Band gap, ionisation energy and electron affinity for a set of films with (111) faces

Set out below are the band gap, ionisation energy and electron affinity of 9 films with (111) faces. Every value was calculated with Quantum ESPRESSO 7.5, using PBEsol.

| crystal | crystal structure | film | band gap (eV) | ionisation energy (eV) | electron affinity (eV) |
|---|---|---|---|---|---|
| Mg2Si(111) | antifluorite | 7.3 Å | 0.7 | 3.454 | 2.789 |
| C(111) | diamond | 16.4 Å, H-capped | 2.6 | 3.477 | 0.828 |
| Ge(111) | diamond | 13.1 Å, H-capped | 0.3 | 4.397 | 4.085 |
| Ge3H(111) | – | 10 Å, H-capped, H at the surface | 0.4 | 4.457 | 4.041 |
| MoO2(111) | – | 8 Å, O at the surface | 0.2 | 4.675 | 4.519 |
| Si(111) | diamond | 9.4 Å, H-capped | 1.0 | 4.791 | 3.786 |
| Cu2O(111) | Pn-3m | 9.8 Å | 0.6 | 4.863 | 4.283 |
| Ag2O(111) | – | 11 Å, O at the surface | 0.4 | 5.051 | 4.663 |
| CaCl2(111) | – | 8 Å, Cl at the surface | 5.2 | 7.336 | 2.107 |

The band gap is largest for CaCl2(111), with 5.2 eV, and smallest for MoO2(111), with 0.2 eV. The electron affinity and the band gap broadly move in opposite directions: where the one is larger, the other is usually smaller. Compare Cu2O(111) with Ge3H(111). With 4.283 eV against 4.041 eV, Cu2O(111) has a larger electron affinity, yet its band gap of 0.6 eV is larger than the 0.4 eV of Ge3H(111).